Calculations with LAK in VASP 6.6.1 gave the band gap, volume per atom and density of the 11 crystals of space group Fd-3m in this table.

| crystal | band gap (eV) | volume per atom (Å³) | density (g/cm³) |
|---|---|---|---|
| TiO2 | 3.858 | 24.80 | 1.8 |
| SiO2 | 5.573 | 16.82 | 2.0 |
| RbAlO2 | 4.274 | 16.22 | 3.7 |
| CsAlO2 | 5.441 | 16.98 | 4.7 |
| LiTaO3 | 3.032 | 14.04 | 5.6 |
| Ge3N4 | 2.764 | 10.22 | 6.4 |
| Sn3N4 | 1.143 | 13.39 | 7.3 |
| Ti2Bi2O7 | 3.222 | 12.86 | 7.3 |
| Ru2Bi2O7 | 0.000 | 12.82 | 8.6 |
| Rh2Bi2O7 | 0.000 | 12.79 | 8.7 |
| TaTlO3 | 0.723 | 15.60 | 9.2 |

As a tendency, the band gap is larger where the volume per atom is larger. TaTlO3 breaks this tendency: its volume per atom is larger than that of Ti2Bi2O7 (15.60 Å³ against 12.86 Å³), yet its band gap is smaller (0.723 eV against 3.222 eV). Ti2Bi2O7 and Rh2Bi2O7 nearly match in volume per atom (12.86 Å³, 12.79 Å³). In band gap they clearly do not (3.222 eV, 0.000 eV).